Below you'll find densities of states near the Fermi level of 17 crystals of space group I4/mmm, as calculated with PBEsol in GPAW. The crystal structures had been relaxed with PBE before these calculations. Keep in mind that the mean atomic mass is simply worked out from the formula.

```
crystal   DOS within 0.2 eV of the Fermi level (states/eV per atom)  mean atomic mass (u)
VNi3                                                           0.69                  56.8
CsTi2P2                                                        0.63                  58.1
LuFe2B2                                                        0.58                  61.7
Sr2IrO4                                                        0.55                  61.6
LaAl4                                                          0.51                  49.4
NaYBi                                                          0.46                 107.0
TaNi2                                                          0.45                  99.4
SrPd2As2                                                       0.41                  90.1
In2Cu                                                          0.39                  97.7
HfTi2CN2                                                       0.38                  52.4
HfTi2N3                                                        0.37                  52.7
LaPd2As2                                                       0.34                 100.3
V2O5                                                           0.32                  26.0
Zr2HfN3                                                        0.31                  67.2
Ta2NbC3                                                        0.29                  81.8
Al2SeO2                                                        0.14                  33.0
Bi2TeO2                                                        0.06                 115.5
```

Mean atomic mass and density of states near the Fermi level show no clear relation here. VNi3 has the highest density of states near the Fermi level here (0.69 states/eV per atom), and Bi2TeO2 the lowest (0.06 states/eV per atom).